### Table of maximum gap near the Fermi level and substitution energy for zinc-doped crystals

Here you find 12 zinc-doped crystals with their maximum gap near the Fermi level and substitution energy, each calculated with LDA in CP2K.

```
crystal,crystal structure,defect,max. gap near the Fermi level (eV),substitution energy (eV)
Ga3AlAs4,Pmm2,"Zn-doped, cell of 32 atoms",0.773,0.7
CaF2,fluorite,"Zn-doped, cell of 24 atoms",6.141,5.8
AlGaInP3,P3m1,"Zn-doped, cell of 36 atoms",0.928,1.3
Al2Ga3As2P3,R3m,"Zn-doped, cell of 30 atoms",0.897,0.8
GaAl3N4,Pm,"Zn-doped, cell of 32 atoms",3.422,4.6
Al3BAs2P2,P3m1,"Zn-doped, cell of 32 atoms",0.411,-0.8
BSb,zinc blende,"Zn-doped, cell of 54 atoms",0.556,0.8
Al4TeSeS2,P3m1,"Zn-doped, cell of 32 atoms",0.732,0.9
Al6As5P,Pm,"Zn-doped, cell of 24 atoms",1.286,1.4
CdSiP2,I-42d,"Zn-doped, cell of 32 atoms",1.286,1.8
GaInN2,P3m1,"Zn-doped, cell of 36 atoms",0.528,0.8
AlGaAsP,Pmm2,"Zn-doped, cell of 32 atoms",1.114,1.2
```

Sort the table by maximum gap near the Fermi level, and the substitution energy mostly increases along with it. Compare Zn-doped Ga3AlAs4 and Zn-doped BSb: the maximum gap near the Fermi level is 0.773 eV for Zn-doped Ga3AlAs4 and 0.556 eV for Zn-doped BSb, while the substitution energy is 0.7 eV and 0.8 eV. So Zn-doped Ga3AlAs4 has the larger maximum gap near the Fermi level but a lower substitution energy. Compare Zn-doped Al2Ga3As2P3 and Zn-doped Al4TeSeS2 as well. Of the two, Zn-doped Al2Ga3As2P3 shows the larger maximum gap near the Fermi level, 0.897 eV against 0.732 eV, and still its substitution energy of 0.8 eV is lower than the 0.9 eV of Zn-doped Al4TeSeS2. Zn-doped CaF2 has the highest substitution energy in the table, 5.8 eV, and Zn-doped Al3BAs2P2 has the lowest, -0.8 eV. Split the table into the 5 crystals that contain arsenic and the rest. The mean substitution energy is 0.7 eV in the first group and 2.3 eV in the second. All defects are neutral, and their energies refer to atoms exchanged with the pure elements.